# Films with (010) faces: calculated minimum direct gap, electron affinity and mean nearest-neighbour distance

Calculated minimum direct gap, electron affinity and mean nearest-neighbour distance of 11 films with (010) faces are collected in the table. All values were obtained with PBEsol in VASP.

```
crystal,crystal structure,film,minimum direct gap (eV),electron affinity (eV),mean nearest-neighbour distance (Å)
NbGaO4(010),Cmmm,10.0 Å,1.7,5.575,1.9489
Al3GaSb3P(010),Cm,8.5 Å,1.1,4.242,2.5050
AlGa3As2P2(010),Cm,7.9 Å,1.5,4.214,2.3615
Al2GaSb3(010),Imm2,19.6 Å,1.0,4.129,2.6559
CdSb(010),Pbca,12.4 Å,0.6,4.045,2.7883
MgZn2CdTe4(010),Cm,11.0 Å,1.7,3.621,2.6473
MgZnO2(010),Pmc2_1,16.8 Å,1.6,3.553,1.9443
MgPbS2(010),Pmmn,14.2 Å,1.5,3.298,2.6515
Sc4InN5(010),Immm,9.0 Å,0.7,3.280,2.2001
BaSbBr(010),Fdd2,5.1 Å,0.9,2.727,2.9073
Li2PdO2(010),Immm,3.8 Å,1.6,2.435,1.9250
```

Of the crystals in the table, NbGaO4(010) has the largest electron affinity (5.575 eV) and Li2PdO2(010) the smallest electron affinity (2.435 eV). Ordering the crystals by minimum direct gap does not produce a recognizable trend in the electron affinity. For the 4 crystals that contain gallium, the mean electron affinity is 4.540 eV. The remaining crystals average 3.280 eV.